Density, volume per atom and minimum optical phonon frequency in crystals of space group P-4m2

Calculated with PET-OMAD-S in UPET: density, volume per atom and minimum optical phonon frequency of 13 crystals of space group P-4m2. Mean atomic masses come from the formulas, not from the calculations.

<table>
<tr><th>crystal</th><th>density (g/cm³)</th><th>mean atomic mass (u)</th><th>volume per atom (Å³)</th><th>min. optical phonon at Γ (cm⁻¹)</th></tr>
<tr><td>CsGaCuAs2</td><td>5.151</td><td>83.2</td><td>26.824</td><td>39</td></tr>
<tr><td>SiGe7</td><td>4.978</td><td>67.1</td><td>22.371</td><td>68</td></tr>
<tr><td>In2SbN</td><td>6.421</td><td>91.4</td><td>23.624</td><td>70</td></tr>
<tr><td>YAl2Ga3N6</td><td>5.025</td><td>36.3</td><td>12.008</td><td>52</td></tr>
<tr><td>InAsN2</td><td>6.253</td><td>54.4</td><td>14.457</td><td>134</td></tr>
<tr><td>ZrHfS4</td><td>5.526</td><td>66.3</td><td>19.932</td><td>−62</td></tr>
<tr><td>SiPbC2</td><td>7.823</td><td>64.8</td><td>13.761</td><td>183</td></tr>
<tr><td>HgSnS2</td><td>5.480</td><td>95.9</td><td>29.046</td><td>−31</td></tr>
<tr><td>GePb4C3</td><td>9.184</td><td>117.2</td><td>21.186</td><td>39</td></tr>
<tr><td>HfAlTlP2</td><td>6.442</td><td>94.4</td><td>24.321</td><td>50</td></tr>
<tr><td>Si2GeC</td><td>3.903</td><td>35.2</td><td>14.976</td><td>178</td></tr>
<tr><td>MgHgSe2</td><td>5.801</td><td>95.7</td><td>27.399</td><td>33</td></tr>
<tr><td>ZrHfO4</td><td>8.413</td><td>55.6</td><td>10.977</td><td>99</td></tr>
</table>

The table shows a tendency: a higher mean atomic mass goes mostly with a lower minimum optical phonon frequency. Against the trend, HfAlTlP2 has a higher mean atomic mass than ZrHfS4, 94.4 u against 66.3 u, and a minimum optical phonon frequency that is higher, 50 cm⁻¹ against −62 cm⁻¹. The mean atomic mass of SiGe7 (67.1 u) hardly differs from that of ZrHfS4 (66.3 u). Their minimum optical phonon frequency, at 68 cm⁻¹ and −62 cm⁻¹, differs a good deal. SiPbC2 has the highest minimum optical phonon frequency in the table, 183 cm⁻¹. ZrHfS4 has the lowest, −62 cm⁻¹. The table lists imaginary phonon frequencies as negative numbers. Any such value shows that the structure is not stable in this form.